This section reports the ionisation energy and minimum direct gap of 11 films that contain germanium. The values were calculated with VASP, using SCAN. All structures were relaxed beforehand with PBE, and these geometries were kept for the present calculations.

| crystal | crystal structure | film | ionisation energy (eV) | minimum direct gap (eV) |
|---|---|---|---|---|
| Ga2Ge2O7(001) | C2/c | 13.9 Å | 7.76 | 3.14 |
| GeO2(001) | P4_12_12 | 7.3 Å | 8.46 | 2.27 |
| Ti2Ge3O10(001) | – | 7 Å, Ti at the surface | 5.76 | 2.05 |
| SiGe2(100) | I-4m2 | 8.0 Å, H-capped | 4.74 | 1.44 |
| GeSnO4(010) | Cmmm | 10.0 Å | 7.53 | 1.17 |
| GeSn2Te2Se(11-20) | P3m1 | 8.7 Å | 4.86 | 0.89 |
| GeTe(11-20) | – | 13 Å, Ge at the surface | 4.90 | 0.74 |
| Si5Ge2C(100) | I-4 | 10.5 Å | 5.03 | 0.53 |
| Ge2PbTe3(11-20) | – | 13 Å, Pb at the surface | 4.20 | 0.50 |
| SiGe2C3(010) | Cm | 9.6 Å | 4.78 | 0.43 |
| SiGe2Sn(100) | C2/m | 20.5 Å, H-capped | 4.43 | 0.19 |

A broad positive relation between ionisation energy and minimum direct gap is observed: a higher ionisation energy mostly goes with a larger minimum direct gap. This does not hold for Si5Ge2C(100) compared with SiGe2(100). With a higher ionisation energy, 5.03 eV versus 4.74 eV, Si5Ge2C(100) nonetheless has a smaller minimum direct gap, 0.53 eV versus 1.44 eV. Of the crystals listed, Ga2Ge2O7(001) has the largest minimum direct gap, 3.14 eV, and SiGe2Sn(100) has the smallest minimum direct gap, 0.19 eV. A mean minimum direct gap of 2.16 eV is obtained for the 4 crystals that contain oxygen, compared with 0.67 eV for the others.